**Data brief on crystals that contain silicon: band gaps**

For 9 crystals that contain silicon, I give the band gaps below. These are calculated values, obtained with PBE+D3(BJ) as implemented in SIESTA. All calculations start from structures relaxed with PBEsol. The mean atomic mass needs no calculation. It is fixed by the formula.

| crystal | mean atomic mass (u) | band gap (eV) |
|---|---|---|
| MgSiO3 (Ibam) | 20.08 | 4.4 |
| SiGeO4 (Pmn2_1) | 27.45 | 2.7 |
| Si3N4 (P31c) | 20.04 | 4.6 |
| MgSiO3 (C2/c) | 20.08 | 4.7 |
| SiGe3N4O2 (P1) | 33.40 | 3.3 |
| SnSiO4 (Pmn2_1) | 35.13 | 1.8 |
| Si3PbC4 (Amm2) | 42.44 | 0.6 |
| SiO2 (I4_1/amd) | 20.03 | 6.0 |
| Si3N4 (I-43d) | 20.04 | 4.0 |

For band gap, the range runs from 0.6 eV for Si3PbC4 up to 6.0 eV for SiO2. On the whole, a larger band gap mostly comes with a lower mean atomic mass here. I note an exception in MgSiO3 (C2/c) and Si3N4 (I-43d). The band gap is 4.7 eV for MgSiO3 (C2/c) and 4.0 eV for Si3N4 (I-43d), and the mean atomic mass is 20.08 u and 20.04 u, so the mean atomic mass of MgSiO3 (C2/c) is higher.